Calculated lattice parameter c, lattice parameter b, mean nearest-neighbour distance and density of crystals of space group Pna2_1

The data set covers 8 crystals of space group Pna2_1. Their lattice parameter c, lattice parameter b, mean nearest-neighbour distance and density are computed values, from PET-MAD-S 1.6+D3(BJ) calculations run in UPET.

```
crystal  c (Å)   b (Å)  mean nearest-neighbour distance (Å)  density (g/cm³)
MgSiN2    4.97  6.4316                                 1.82            3.184
ScInN2    5.41  7.1053                                 2.11            5.268
InAgS2    6.70  8.2528                                 2.48            4.917
ScAlN2    4.95  6.7376                                 1.93            3.452
ZnSiN2    5.00  6.2371                                 1.81            4.960
ZnSnN2    5.45  6.7137                                 2.04            6.607
ZnGeN2    5.17  6.3983                                 1.89            6.138
InAlN2    5.34  6.6267                                 1.95            5.598
```

In most cases, the entries with a larger lattice parameter c are also those with a larger mean nearest-neighbour distance. One counter-example is ZnSiN2, whose lattice parameter c of 5.00 Å is larger than the 4.95 Å of ScAlN2. Even so, its mean nearest-neighbour distance is smaller, at 1.81 Å compared with 1.93 Å. Of the crystals in the table, 3 contain indium. Their mean lattice parameter c is 5.82 Å, whereas the others average 5.11 Å.